## Computed maximum atomic spin moment and density of states near the Fermi level of films with (111) faces

This table holds maximum atomic spin moment and density of states near the Fermi level of 12 films with (111) faces. None of it is measured. I calculated everything with revPBE in FLEUR MaX-R8.1. Structural relaxation was done separately, with PBEsol.

```
crystal         crystal structure                    film  max. spin moment of an atom (μB)  DOS within 0.2 eV of the Fermi level (states/eV per atom)
CoPt(111)                       –  8 Å, Pt at the surface                               1.8                                                      0.890
Co(111)                         –  8 Å, Co at the surface                               1.8                                                      0.734
FeNi3(111)                      –  8 Å, Ni at the surface                               2.9                                                      0.799
MnPt3(111)             Cu3Au type                   4.5 Å                               4.0                                                      1.075
Fe3Ge(111)             Cu3Au type                   8.3 Å                               2.3                                                      0.636
VPt3(111)              Cu3Au type                   4.5 Å                               0.3                                                      0.948
Fe(111)                       bcc                   8.1 Å                               2.7                                                      1.191
Pr(111)                       fcc                   5.2 Å                               2.2                                                      6.064
CoAg(111)                       –  8 Å, Ag at the surface                               1.7                                                      0.428
Fe3Ni(111)             Cu3Au type                   4.1 Å                               2.7                                                      1.084
Mn3Ge(111)             Cu3Au type                  10.4 Å                               2.2                                                      1.152
Fe2Ni3Pt3(111)                  –  8 Å, Pt at the surface                               3.0                                                      0.764
```

The density of states near the Fermi level ranges from 0.428 states/eV per atom for CoAg(111) to 6.064 states/eV per atom for Pr(111). The maximum atomic spin moment does not track the density of states near the Fermi level here, as far as I can see.